# Computed band gap and ionisation energy for films that contain silicon

The table below gives the band gap and ionisation energy for 8 films that contain silicon, all of them calculated with AM05 in Quantum ESPRESSO. I took the crystal structures from earlier relaxations performed with PBEsol.

```
crystal,crystal structure,film,band gap (eV),ionisation energy (eV)
SiO2(100),P4_12_12,10.1 Å,2.3,7.0
Si3Ge(11-20),R3m,"3.9 Å, H-capped",2.1,4.9
ZnSiN2(11-20),R3m,9.2 Å,1.2,5.4
TiSiO4(001),P2_1,4.8 Å,1.1,6.2
SiGe(110),zinc blende,"9.8 Å, H-capped",1.0,4.4
Mg2Si(111),–,"15 Å, Mg at the surface",0.4,3.2
CsSi(001),Cmcm,7.8 Å,0.3,2.2
Mg3BeSi2(111),–,"15 Å, Be at the surface",0.2,4.7
```

I observe a general tendency for the band gap to be larger in crystals whose ionisation energy is higher, with some exceptions. I find a departure from this tendency in TiSiO4(001) and Si3Ge(11-20). The ionisation energy is 6.2 eV for TiSiO4(001) and 4.9 eV for Si3Ge(11-20), so it is higher for TiSiO4(001), yet the band gap of TiSiO4(001), 1.1 eV, is smaller than the 2.1 eV of Si3Ge(11-20). I also find the opposite behaviour for Mg3BeSi2(111) and Mg2Si(111), where the higher ionisation energy belongs to Mg3BeSi2(111) (4.7 eV, compared with 3.2 eV for Mg2Si(111)) but the band gap of Mg3BeSi2(111), 0.2 eV, is smaller than the 0.4 eV obtained for Mg2Si(111).